## Crystals of space group Amm2: density and mean nearest-neighbour distance

Calculated with SevenNet-l3i5 in SevenNet 0.13.0, the density and mean nearest-neighbour distance of 8 crystals of space group Amm2 are summarized in the following table. Only the mean atomic mass is derived from the formula, not from the calculations.

| crystal | density (g/cm³) | mean nearest-neighbour distance (Å) | mean atomic mass (u) |
|---|---|---|---|
| ScTaPb2O6 | 8.6 | 2.06 | 73.6 |
| MgTa2SnO8 | 6.2 | 1.94 | 52.7 |
| MgV2SnO8 | 4.1 | 1.88 | 31.1 |
| Ba2AlAs | 4.5 | 3.09 | 94.1 |
| Ta7WCN5 | 15.2 | 2.17 | 109.5 |
| Ca2Zr2Se5S | 4.0 | 2.69 | 69.0 |
| Ba2Ca2TiRuO8 | 5.2 | 2.14 | 45.1 |
| MgNb2SnO8 | 4.4 | 1.94 | 38.1 |

With few exceptions, the mean nearest-neighbour distance is larger where the mean atomic mass is higher. For ScTaPb2O6 and Ca2Zr2Se5S, the trend does not hold: the mean atomic mass is 73.6 u for ScTaPb2O6 and 69.0 u for Ca2Zr2Se5S, whereas the mean nearest-neighbour distance is 2.06 Å and 2.69 Å, respectively, so the mean nearest-neighbour distance of ScTaPb2O6 is smaller. Among the crystals listed, the largest mean nearest-neighbour distance is found for Ba2AlAs, at 3.09 Å, while MgV2SnO8 has the smallest, at 1.88 Å.